Crystals of space group P-6m2 that contain copper compared by maximum atomic spin moment and density of states near the Fermi level

Using WC in FLEUR, maximum atomic spin moment and density of states near the Fermi level were calculated for 6 crystals of space group P-6m2 that contain copper, and the table gives the results. All structures come from an earlier relaxation with PBE, a different method. The mean atomic mass needs no calculation of the crystal, since the formula fixes it.

```
crystal,mean atomic mass (u),max. spin moment of an atom (μB),DOS within 0.2 eV of the Fermi level (states/eV per atom)
Ni2CuPt,94.0,0.6,1.456
Co2CuAg,72.3,1.8,1.028
CoNi2Cu,60.0,1.7,1.203
Cr6CoCu,54.3,0.5,1.528
V6CoCu,53.5,0.5,1.543
Ti6CoCu,51.2,0.0,1.386
```

Of the crystals in the table, Co2CuAg has the largest maximum atomic spin moment, 1.8 μB, and Ti6CoCu the smallest maximum atomic spin moment, 0.0 μB. In most cases, the mean atomic mass is higher where the maximum atomic spin moment is larger. Against the trend, the mean atomic mass of Co2CuAg (72.3 u) is lower than that of Ni2CuPt (94.0 u), even though the maximum atomic spin moment of Co2CuAg is larger, 1.8 μB against 0.6 μB.